# The density and volume per atom of crystals that contain zinc

This table brings together 6 crystals that contain zinc and reports their density and volume per atom, which we compute with r2SCAN in VASP 6.6.1. The calculations play no part in the mean atomic mass, which the formula already gives.

<table>
<tr><th>crystal</th><th>mean atomic mass (u)</th><th>density (g/cm³)</th><th>volume per atom (Å³)</th></tr>
<tr><td>Zn2Al3 (P-3m1)</td><td>42</td><td>4.08</td><td>17.24</td></tr>
<tr><td>Zn2GeSn2O8 (C2/m)</td><td>44</td><td>5.85</td><td>12.42</td></tr>
<tr><td>Zn2SiSnP4 (I-4)</td><td>50</td><td>4.03</td><td>20.66</td></tr>
<tr><td>ZnIn2SnO6 (P-6m2)</td><td>51</td><td>6.64</td><td>12.75</td></tr>
<tr><td>Zn4SiSn3P8 (C2)</td><td>56</td><td>4.29</td><td>21.62</td></tr>
<tr><td>ZnPbS2 (P4/mmm)</td><td>84</td><td>6.40</td><td>21.84</td></tr>
</table>

As a rule, the crystals with the higher mean atomic mass also show the larger volume per atom. Zn2GeSn2O8 and Zn2Al3 run against this trend: Zn2GeSn2O8 has the higher mean atomic mass (44 u against 42 u), yet its volume per atom is smaller, 12.42 Å³ against 17.24 Å³. Zn2GeSn2O8 has the smallest volume per atom of the set and ZnPbS2 the largest, with 12.42 Å³ and 21.84 Å³. The mean atomic mass hardly separates Zn2SiSnP4 from ZnIn2SnO6, at 50 u and 51 u, while the volume per atom does, at 20.66 Å³ and 12.75 Å³.